The table below lists formation energy, mean nearest-neighbour distance and density for 9 crystals that contain tin, calculated with revTPSS in VASP. The mean atomic mass requires no calculation of the kind described here. It is fixed by the formula.

| crystal | structure | formation energy (eV/atom) | mean atomic mass (u) | mean nearest-neighbour distance (Å) | density (g/cm³) |
|---|---|---|---|---|---|
| PtSn4 | Ccce | -0.40 | 133.98 | 2.7762 | 9.555 |
| CaSn2Pb | P4/mmm | -0.46 | 121.17 | 3.3688 | 7.433 |
| YSn3 | Cu3Au type | -0.61 | 111.26 | 3.2814 | 7.395 |
| Ba3SnO | Pm-3m | -1.51 | 109.34 | 2.9477 | 5.625 |
| Sn4Se3S | P4/mmm | -0.48 | 92.98 | 2.9401 | 5.918 |
| Ge5Sn | I-4m2 | 0.03 | 80.31 | 2.5153 | 5.316 |
| SnS | rock salt | -0.47 | 75.38 | 2.8953 | 5.158 |
| Ti2Sn | P6_3/mmc | -0.45 | 71.48 | 2.7360 | 6.694 |
| ZrTiSn2O6 | P4mm | -2.39 | 47.25 | 2.0435 | 5.832 |

Of all entries, CaSn2Pb has the largest mean nearest-neighbour distance (3.3688 Å) and ZrTiSn2O6 the smallest (2.0435 Å). A larger mean nearest-neighbour distance mostly goes together with a higher mean atomic mass in this table. An exception is found in Ba3SnO and PtSn4: the mean nearest-neighbour distance of Ba3SnO is larger (2.9477 Å against 2.7762 Å), but its mean atomic mass of 109.34 u is lower than the 133.98 u of PtSn4. The mean nearest-neighbour distance of PtSn4 is 2.7762 Å and that of Ti2Sn is 2.7360 Å, almost equal. Their mean atomic mass, however, differs clearly: 133.98 u against 71.48 u.